Net spin moments per atom in a set of crystals that contain cobalt

For 18 crystals that contain cobalt, the net spin moments per atom were calculated with LDA, using SIESTA 5.4.2, and are listed in the table. Before these calculations, all structures were relaxed with PBE. The mean atomic mass comes from the formula of each crystal rather than from the calculations. The calculations do not settle whether these crystals can all be made, and some are purely hypothetical.

```
crystal	net moment per atom (μB)	mean atomic mass (u)
Al2CoNi (P4/mmm)	0.06	42.90
CoMo (R-3m)	0.09	77.44
CoNi9Pt2 (P4/mmm)	0.68	81.44
FeCo2Pt (Heusler)	1.64	92.20
FeCo2Ni (C2/m)	1.60	58.10
AlCo3 (P-3m1)	0.00	50.95
FeCo2Ge (Heusler)	1.33	61.59
Fe3CoNi5Pt3 (Pmm2)	1.23	92.10
Fe6Co6NiPt (P4mm)	1.97	67.32
Co5Ag2 (R-3m)	1.17	72.92
CoIr (R-3m)	0.00	125.58
CoCuS2 (P-6m2)	0.40	46.65
Sc2FeCoRh2 (C2/m)	0.44	68.42
CoCu2Ag3 (P4mm)	0.25	84.94
Fe3Co4Ni2Si3 (P-3m1)	1.08	50.41
CoAg (P-3m1)	0.82	83.40
Co5Pd2 (R-3m)	1.29	72.50
Li3Co4O4F3 (I4/mmm)	0.84	26.97
```

Knowing the net spin moment per atom of a crystal here says little about its mean atomic mass. Of the crystals listed, 7 contain iron. Their mean net spin moment per atom is 1.33 μB, compared with 0.51 μB for the others.